The table lists the minimum direct gaps of 9 crystals of four elements, calculated with HSE12s in the unnamed code. The structures used here had been relaxed with HSE06 in a previous step. Unlike the other columns, the mean atomic mass requires no calculation beyond the formula.

```json
[
  {"crystal": "ZnCd4Te4Se (R3m)", "minimum direct gap (eV)": 1.3, "mean atomic mass (u)": 110.4},
  {"crystal": "Al2Ag2TeSe3 (C2)", "minimum direct gap (eV)": 2.3, "mean atomic mass (u)": 79.3},
  {"crystal": "Ga2Ag2TeSe3 (C2)", "minimum direct gap (eV)": 1.5, "mean atomic mass (u)": 90.0},
  {"crystal": "Mg2AlAgS4 (I-42m)", "minimum direct gap (eV)": 3.8, "mean atomic mass (u)": 39.0},
  {"crystal": "Ba3Ti2SnO9 (P-3m1)", "minimum direct gap (eV)": 4.5, "mean atomic mass (u)": 51.4},
  {"crystal": "ZnCd2Hg2S5 (Cm)", "minimum direct gap (eV)": 1.6, "mean atomic mass (u)": 85.2},
  {"crystal": "Ba3ZrTi2O9 (P-3m1)", "minimum direct gap (eV)": 4.1, "mean atomic mass (u)": 49.5},
  {"crystal": "In2Ag2TeSe3 (C2)", "minimum direct gap (eV)": 1.1, "mean atomic mass (u)": 101.2},
  {"crystal": "Ba3HfTi2O9 (P-3m1)", "minimum direct gap (eV)": 4.2, "mean atomic mass (u)": 55.3}
]
```

Of the crystals listed, Ba3Ti2SnO9 has the largest minimum direct gap (4.5 eV) and In2Ag2TeSe3 the smallest (1.1 eV). Crystals with a higher mean atomic mass mostly have a smaller minimum direct gap. The tendency fails for Ba3Ti2SnO9 and Mg2AlAgS4. Although Ba3Ti2SnO9 has the higher mean atomic mass, 51.4 u against 39.0 u, its minimum direct gap of 4.5 eV is larger than the 3.8 eV of Mg2AlAgS4. The minimum direct gap decreases steadily down the group in the series Al2Ag2TeSe3 2.3 eV, Ga2Ag2TeSe3 1.5 eV, In2Ag2TeSe3 1.1 eV. Not all of these crystals are necessarily accessible in practice. The calculations do not address this, and some structures are purely hypothetical.